Below are birefringence and lattice parameter a of 10 crystals of space group I-4. The values come from PBE calculations run in VASP 6.6.1.

```
crystal     birefringence, extraordinary less ordinary index   a (Å)
ZrSi4GeN8                                              0.003  6.7863
Al2CdS4                                               -0.030  5.6337
BAsO4                                                  0.026  4.5876
LiZnPS4                                                0.035  5.8106
TiSiO4                                                 0.000  5.6214
SiGeO4                                                 0.013  5.0475
SrCaZrTiO6                                             0.024  5.6139
BPO4                                                   0.006  4.4396
GaPO4                                                  0.013  4.9994
SiCO4                                                  0.006  4.4354
```

Birefringence is highest for LiZnPS4, at 0.035, and lowest for Al2CdS4, at -0.030. Sorting by birefringence gives no recognisable pattern in lattice parameter a.